# Crystals that contain phosphorus: formation energy, density and mean nearest-neighbour distance

Calculations with PET-OMAD-S in UPET 0.3.1 gave the formation energy, density and mean nearest-neighbour distance listed here. The table holds 16 crystals that contain phosphorus. The mean atomic mass does not depend on the method. It follows from the formula.

```json
[
  {"crystal": "MoP2", "structure": "Cmc2_1", "mean atomic mass (u)": 53, "formation energy (eV/atom)": -0.6300, "density (g/cm³)": 6.091, "mean nearest-neighbour distance (Å)": 2.2702},
  {"crystal": "SiGe2P4", "structure": "P2_1/m", "mean atomic mass (u)": 42, "formation energy (eV/atom)": 0.1767, "density (g/cm³)": 3.181, "mean nearest-neighbour distance (Å)": 2.2945},
  {"crystal": "AlGa6As5P2", "structure": "Cm", "mean atomic mass (u)": 63, "formation energy (eV/atom)": -0.3508, "density (g/cm³)": 4.764, "mean nearest-neighbour distance (Å)": 2.4034},
  {"crystal": "CaP3", "structure": "C2/m", "mean atomic mass (u)": 33, "formation energy (eV/atom)": -0.6814, "density (g/cm³)": 2.872, "mean nearest-neighbour distance (Å)": 2.3631},
  {"crystal": "Nb3AsP2", "structure": "C2", "mean atomic mass (u)": 69, "formation energy (eV/atom)": -0.9754, "density (g/cm³)": 7.137, "mean nearest-neighbour distance (Å)": 2.5223},
  {"crystal": "OsPbAsP", "structure": "P3m1", "mean atomic mass (u)": 126, "formation energy (eV/atom)": 0.2498, "density (g/cm³)": 8.828, "mean nearest-neighbour distance (Å)": 2.4190},
  {"crystal": "SnPbPCl", "structure": "P2/m", "mean atomic mass (u)": 98, "formation energy (eV/atom)": -0.3993, "density (g/cm³)": 6.240, "mean nearest-neighbour distance (Å)": 2.8667},
  {"crystal": "Al4SbAs2P", "structure": "P-42m", "mean atomic mass (u)": 51, "formation energy (eV/atom)": -0.3540, "density (g/cm³)": 3.598, "mean nearest-neighbour distance (Å)": 2.4506},
  {"crystal": "La4PN3", "structure": "Pm-3m", "mean atomic mass (u)": 79, "formation energy (eV/atom)": -1.0474, "density (g/cm³)": 6.281, "mean nearest-neighbour distance (Å)": 2.7490},
  {"crystal": "Ga5Sb2As2P", "structure": "R3m", "mean atomic mass (u)": 77, "formation energy (eV/atom)": -0.2104, "density (g/cm³)": 5.262, "mean nearest-neighbour distance (Å)": 2.4609},
  {"crystal": "In3P2N", "structure": "Cmc2_1", "mean atomic mass (u)": 70, "formation energy (eV/atom)": -0.0922, "density (g/cm³)": 5.400, "mean nearest-neighbour distance (Å)": 2.2995},
  {"crystal": "Ta2SbPS2", "structure": "Cm", "mean atomic mass (u)": 96, "formation energy (eV/atom)": -0.7173, "density (g/cm³)": 8.593, "mean nearest-neighbour distance (Å)": 2.4836},
  {"crystal": "SrCaRu4P4", "structure": "Cmmm", "mean atomic mass (u)": 66, "formation energy (eV/atom)": -0.9583, "density (g/cm³)": 6.521, "mean nearest-neighbour distance (Å)": 2.4853},
  {"crystal": "In2PN", "structure": "Cm", "mean atomic mass (u)": 69, "formation energy (eV/atom)": 0.0328, "density (g/cm³)": 5.693, "mean nearest-neighbour distance (Å)": 2.2753},
  {"crystal": "Al3Ga2In2P7", "structure": "I-4m2", "mean atomic mass (u)": 48, "formation energy (eV/atom)": -0.4042, "density (g/cm³)": 3.651, "mean nearest-neighbour distance (Å)": 2.3939},
  {"crystal": "AlGa7P8", "structure": "P3m1", "mean atomic mass (u)": 48, "formation energy (eV/atom)": -0.4170, "density (g/cm³)": 3.928, "mean nearest-neighbour distance (Å)": 2.3538}
]
```

Crystals with a higher mean atomic mass mostly have a higher density as well. Compare Ga5Sb2As2P with SrCaRu4P4. Ga5Sb2As2P has the higher mean atomic mass: 77 u against 66 u. Its density is lower, though: 5.262 g/cm³ against 6.521 g/cm³. Compare Ga5Sb2As2P and SrCaRu4P4. The atoms of Ga5Sb2As2P are heavier, but each takes up 24.39 Å³, while in SrCaRu4P4 each takes up 16.70 Å³. Density equals mean atomic mass over volume per atom. So the larger volume makes Ga5Sb2As2P the less dense crystal. The density ranges from 2.872 g/cm³ for CaP3 to 8.828 g/cm³ for OsPbAsP.